### Computed minimum direct gap and surface energy, films with (001) faces that contain hydrogen

Entries: 8 films with (001) faces that contain hydrogen. Columns: minimum direct gap and surface energy, as calculated with PBEsol in VASP 6.6.1.

| crystal | crystal structure | film | minimum direct gap (eV) | surface energy (J/m²) |
|---|---|---|---|---|
| YbH2(001) | Pnma | 9.8 Å | 2.9 | 0.962 |
| AlH3(001) | Pnnm | 8.6 Å | 2.2 | 0.915 |
| Li4HN(001) | I4_1/a | 9.8 Å | 1.2 | 0.881 |
| Cs3HF2(001) | Immm | 19.2 Å | 2.8 | 0.268 |
| NaH(001) | rock salt | 21.6 Å | 3.8 | 0.235 |
| Li2HIO(001) | Pnma | 13.0 Å | 3.9 | 0.221 |
| K2MgH2F2(001) | I4/mmm | 6.6 Å | 3.8 | 0.141 |
| Rb2CaH4(001) | I4/mmm | 14.6 Å | 3.0 | 0.141 |

The minimum direct gap ranges from 1.2 eV for Li4HN(001) to 3.9 eV for Li2HIO(001). Crystals with a larger minimum direct gap mostly have a lower surface energy. Not every pair follows this. For YbH2(001) the minimum direct gap is 2.9 eV, for Li4HN(001) it is 1.2 eV, yet the surface energy of YbH2(001), at 0.962 J/m², is higher than the 0.881 J/m² of Li4HN(001).